Crystals that contain selenium: effective hole mass and band gap

This table lists the effective hole mass and band gap of 6 crystals that contain selenium, calculated with LAK in VASP 6.6.1. Prior to these calculations, all structures had been relaxed using HSE06.

| crystal | hole mass (mₑ) | band gap (eV) |
|---|---|---|
| ZnAlAsSe (R3m) | 0.3 | 2.456 |
| Mg5HgSe2S4 (P3m1) | 0.6 | 1.887 |
| Mg3Hg2Se5 (I-4m2) | 0.5 | 1.184 |
| Cd4Te2SeS (Cm) | 0.3 | 1.108 |
| Li2TaNbSe6 (R3) | 1.5 | 1.062 |
| MgSn2Pb2Se5 (Imm2) | 0.2 | 0.510 |

Within the present data, the band gap gives little indication of the effective hole mass. Within the table, the effective hole mass is largest for Li2TaNbSe6, at 1.5 mₑ, and smallest for MgSn2Pb2Se5, at 0.2 mₑ. These calculations do not indicate which of the crystals can actually be made. Some of the entries exist only on paper.